Calculated band gap, layer spacing and interlayer binding energy of sheets that contain selenium

The table lists the band gap, layer spacing and interlayer binding energy of 8 sheets that contain selenium. All values were calculated with LDA in VASP.

\begin{tabular}{lrrrr}
\hline
crystal & form & band gap (eV) & layer spacing (Å) & binding energy of the two layers (J/m²) \\
\hline
Bi2Te2Se & turned 180°, Te over Se & 0.448 & 10.953 & 0.11 \\
WSeS & parallel, S over Se & 1.170 & 6.967 & 0.08 \\
PtSe2 & turned 180°, Se over a deeper Se & 0.396 & 5.235 & 0.27 \\
WSe2 & turned 180°, Se over a hollow & 1.432 & 6.575 & 0.15 \\
Sb2TeSe2 & parallel, Se over Te & 0.395 & 9.402 & 0.32 \\
NbSe2 & turned 180°, Se over a hollow & 0.000 & 6.054 & 0.36 \\
PbSe & turned 180°, Pb over Pb & 0.411 & 4.231 & 0.32 \\
MoSe2 & parallel, Se over Mo & 1.090 & 6.351 & 0.21 \\
\hline
\end{tabular}

The band gap ranges from 0.000 eV for NbSe2 to 1.432 eV for WSe2. The data show a tendency for the interlayer binding energy and the band gap to move in opposite directions. A crystal with a higher interlayer binding energy mostly has a smaller band gap. The trend does not hold for WSe2 relative to Bi2Te2Se. The interlayer binding energy is higher for WSe2 (0.15 J/m²) than for Bi2Te2Se (0.11 J/m²). The band gap of WSe2 (1.432 eV) is nonetheless larger than that of Bi2Te2Se (0.448 eV).